The table below lists the maximum gap near the Fermi level, distance to the site's neighbours, change in volume per atom and maximum atomic spin moment of 9 point defects in crystals that contain tantalum, all calculated with PBEsol in VASP.

```
crystal    crystal structure   defect  max. gap near the Fermi level (eV)  mean distance to neighbours (Å)  change in volume (%)  max. spin moment of an atom (μB)
LiTaO3                   R3c   25% Ga                                 3.8                           1.9731                 −0.80                             0.465
Ta2O5                   Cmmm    10% N                                 0.9                           1.9948                 −0.36                             0.510
TaNbO5                  Pmm2   2.5% N                                 0.6                           1.9914                  0.26                             0.499
LuYTa2O8                  C2  12.5% F                                 3.4                           2.1150                  1.00                             0.403
TaNbAl2O8                 Cm  4.17% P                                 1.5                           2.3611                  1.58                             0.280
Y2TaNbO8                  P2  12.5% N                                 2.2                           1.9673                  1.60                             0.416
Li7TaO6                   R3  16.7% N                                 2.9                           2.0661                  2.56                             0.500
Ta3VO10                 Amm2    10% N                                 0.7                           1.9618                  3.95                             0.463
YTaO4                   P2/c  6.25% P                                 1.0                           2.3832                  5.07                             0.241
```

At one end of the range stands LiTaO3 with 25% Ga, whose maximum gap near the Fermi level of 3.8 eV is the largest in the table, and at the other end TaNbO5 with 2.5% N, with 0.6 eV. No evident connection between the change in volume per atom and the maximum gap near the Fermi level emerges from these data.